For 13 crystals that contain copper, the table gives the maximum zone-centre phonon frequency without LO shift, transverse speed of sound and formation energy calculated with PET-MAD-S 1.6 in UPET.

| crystal | max. phonon at Γ, no LO shift (cm⁻¹) | transverse speed of sound (km/s) | formation energy (eV/atom) |
|---|---|---|---|
| CuAsN2 (I-42d) | 746 | 3.480 | 0.3664 |
| InCuAgAu (P3m1) | 197 | 1.319 | 0.0880 |
| Cu4AuSn (F-43m) | 311 | 1.809 | 0.0390 |
| Cu2PtRh (P4mm) | 245 | 2.513 | -0.0321 |
| CuAu3Sn4 (P2/m) | 191 | 1.439 | -0.0841 |
| CuAuPdSn2 (P3m1) | 195 | 1.336 | -0.1646 |
| ThCu2Ge2 (P4/nmm) | 253 | 1.973 | -0.4984 |
| Sc4Zn2CuIr (R-3m) | 243 | 2.611 | -0.5838 |
| GaCuSeS (Pmm2) | 317 | 2.523 | -0.6430 |
| Al3CuPt (P3m1) | 378 | 3.319 | -0.6698 |
| MgCuSe2 (P3m1) | 292 | 1.829 | -0.7252 |
| CaCuAs (P4/nmm) | 213 | 2.743 | -0.8676 |
| LuCuPF (R3m) | 344 | 2.620 | -1.8909 |

Of all entries, CuAsN2 has the highest maximum zone-centre phonon frequency without LO shift, at 746 cm⁻¹, and CuAu3Sn4 the lowest, at 191 cm⁻¹. As a rule, a higher transverse speed of sound goes with a higher maximum zone-centre phonon frequency without LO shift in this table, though not in every case. Not every pair follows this. For CaCuAs, the transverse speed of sound is higher than for Cu4AuSn (2.743 km/s against 1.809 km/s), but the maximum zone-centre phonon frequency without LO shift is lower (213 cm⁻¹ against 311 cm⁻¹).